The table lists the Debye temperature and density of 7 crystals that contain tellurium, calculated with LDA in SIESTA.

```
crystal	elastic Debye temperature (K)	density (g/cm³)
PdTe (NiAs type)	207.2	9.296
Pb3TeSeS (P3m1)	213.4	8.316
Hg3Te2Se (I-4m2)	139.1	8.126
InCdBiTe (R3m)	158.1	6.724
Zn5Hg2TeS6 (R3m)	234.0	5.717
Mg2ZnHgTe3S (Pmm2)	180.5	5.252
MgTe (wurtzite)	185.3	3.831
```

Range of the density: from 3.831 g/cm³ for MgTe to 9.296 g/cm³ for PdTe. The density does not follow the Debye temperature in any clear way.